Here are 14 crystals that contain chromium with their maximum atomic spin moment, volume per atom and density. None of these numbers were measured. They come from PBE calculations run in VASP 6.6.1. Unlike the other values, the mean atomic mass is fixed by the formula alone.

| crystal | structure | max. spin moment of an atom (μB) | volume per atom (Å³) | density (g/cm³) | mean atomic mass (u) |
|---|---|---|---|---|---|
| TiV2CrO8 | C2/m | 2.761 | 12.2 | 3.8 | 27 |
| VCrO4 | Cmcm | 2.720 | 11.9 | 3.9 | 28 |
| Mn3CrO8 | C2/m | 2.528 | 9.4 | 5.0 | 29 |
| Ti3CrN4 | P-6m2 | 0.638 | 9.4 | 5.5 | 31 |
| Sr2VCrO6 | Fm-3m | 2.318 | 11.5 | 5.4 | 37 |
| Cr4GaS8 | F-43m | 2.737 | 18.7 | 3.7 | 41 |
| Cr4GaCuS8 | F-43m | 2.873 | 17.7 | 4.0 | 43 |
| ZrNbCrN3 | I4mm | 2.516 | 10.9 | 7.1 | 46 |
| Mn3Zn2Cr3C2 | P-4m2 | 2.396 | 11.6 | 6.8 | 48 |
| Cr2CdS4 | spinel | 2.923 | 19.6 | 4.2 | 49 |
| NaCrWS4 | P2/m | 2.419 | 20.0 | 4.6 | 55 |
| NaCrSe2 | C2/m | 2.899 | 21.0 | 4.6 | 58 |
| Mn3Cr3Ge2 | P-6m2 | 1.664 | 12.2 | 8.0 | 58 |
| CrWCN | R3m | 1.307 | 9.9 | 11.0 | 65 |

Crystals with a larger maximum atomic spin moment mostly have a larger volume per atom as well. The rule is not strict, though. Not every crystal fits. Mn3CrO8 has a larger maximum atomic spin moment than Mn3Cr3Ge2, 2.528 μB against 1.664 μB. Yet its volume per atom is smaller, 9.4 Å³ against 12.2 Å³. Group the crystals by whether they contain sulfur. The 4 that do have a mean volume per atom of 19.0 Å³. The others have 12.0 Å³.